Crystals of space group Fd-3m, bulk modulus, shear modulus and band gap from calculation

For 14 crystals of space group Fd-3m, bulk modulus, shear modulus and band gap were computed at the PBEsol level using the unnamed plane-wave code and are summarized in the table.

\begin{tabular}{lrrr}
\hline
crystal & bulk modulus (GPa) & shear modulus (GPa) & band gap (eV) \\
\hline
Y2Mn2O7 & 210 & 114.52 & 1.171 \\
ScInN2 & 196 & 109.85 & 1.634 \\
Lu2Ti2O7 & 205 & 105.85 & 2.581 \\
Lu2Hf2O7 & 182 & 97.70 & 2.478 \\
Si2Sb2O7 & 222 & 94.74 & 1.946 \\
Lu2Zr2O7 & 179 & 92.03 & 2.198 \\
Ti2Sb2O7 & 183 & 77.92 & 1.928 \\
Sn2As2O7 & 170 & 75.75 & 2.298 \\
Sn2Sb2O7 & 168 & 74.17 & 1.990 \\
Sr2NF & 62 & 37.98 & 1.442 \\
LiAl & 50 & 35.02 & 0.000 \\
LiGa & 48 & 31.77 & 0.000 \\
NaIn & 26 & 13.14 & 0.000 \\
CsIn & 17 & 10.62 & 0.000 \\
\hline
\end{tabular}

- The data show a general trend of shear modulus rising with bulk modulus.
- For Si2Sb2O7 and ScInN2 the trend does not hold: Si2Sb2O7 has the higher bulk modulus (222 GPa, 196 GPa for ScInN2), and its shear modulus of 94.74 GPa is lower than the 109.85 GPa of ScInN2.
- Among the listed crystals, bulk modulus is highest for Si2Sb2O7 (222 GPa) and lowest for CsIn (17 GPa).
- For the subset of 8 crystals that contain oxygen, the mean bulk modulus is 190 GPa. For the remaining crystals it is 66 GPa.
- Moving down the group, the bulk modulus varies non-monotonically (Lu2Ti2O7 205 GPa, Lu2Zr2O7 179 GPa, Lu2Hf2O7 182 GPa).

Measured band gaps are usually larger than those obtained with PBEsol.